Below are 7 crystals that contain sulfur. For each, the table gives volume per atom, Young's modulus and bulk modulus, calculated with rev-vdW-DF2 in CP2K.

```
crystal       structure  volume per atom (Å³)  Young's modulus (GPa)  bulk modulus (GPa)
WMo3S8             Cmcm                 17.87                    105                  63
MoS2           P6_3/mmc                 18.01                     96                  58
NbS2          CdI2 type                 19.24                     86                  50
WSeS              P-6m2                 19.39                     95                  55
PtSnS4             P3m1                 21.32                     65                  43
Bi2TeS2            R-3m                 29.33                     56                  38
Sn2Pb2TeSe2S     P4/mmm                 30.20                     67                  46
```

Crystals with a larger volume per atom mostly have a lower bulk modulus. The trend is not strict. WSeS goes against this. Its volume per atom is larger than that of NbS2, 19.39 Å³ against 19.24 Å³. Yet its bulk modulus is higher: 55 GPa against 50 GPa. The largest volume per atom belongs to Sn2Pb2TeSe2S (30.20 Å³). The smallest volume per atom belongs to WMo3S8 (17.87 Å³).